We calculated the formation energy, volume per atom and density of states near the Fermi level of 17 crystals with the cubic Laves structure with PBE, running the calculations in VASP. The table gathers the results. One column needs no calculation at all: the mean atomic mass comes straight from the formula.

```
crystal  formation energy (eV/atom)  volume per atom (Å³)  DOS within 0.2 eV of the Fermi level (states/eV per atom)  mean atomic mass (u)
Hf2Ta                          0.54                 21.03                                                        2.1                   179
ZrTa2                          0.07                 20.37                                                        2.1                   151
Ru2W                           0.35                 14.98                                                        1.3                   129
TaRu2                         −0.05                 15.57                                                        1.2                   128
CdAg2                          0.03                 20.24                                                        0.3                   109
ZrCd2                         −0.01                 21.65                                                        1.4                   105
SrAg2                         −0.22                 25.01                                                        0.6                   101
HfNi2                         −0.48                 13.82                                                        0.6                    99
LuNi2                         −0.49                 14.86                                                        0.7                    97
TaCr2                         −0.11                 13.86                                                        1.0                    95
ZrMo2                         −0.14                 18.34                                                        0.6                    94
ZrCo2                         −0.33                 13.64                                                        1.3                    70
LaAl2                         −0.51                 22.51                                                        0.6                    64
LaMg2                         −0.13                 28.19                                                        1.0                    63
ScCo2                         −0.35                 13.63                                                        1.1                    54
YAl2                          −0.54                 20.34                                                        0.6                    48
ScAl2                         −0.49                 18.20                                                        0.6                    33
```

For volume per atom, the table runs from 13.63 Å³ for ScCo2 up to 28.19 Å³ for LaMg2. The volume per atom and the formation energy do not follow each other in any clear way across these crystals.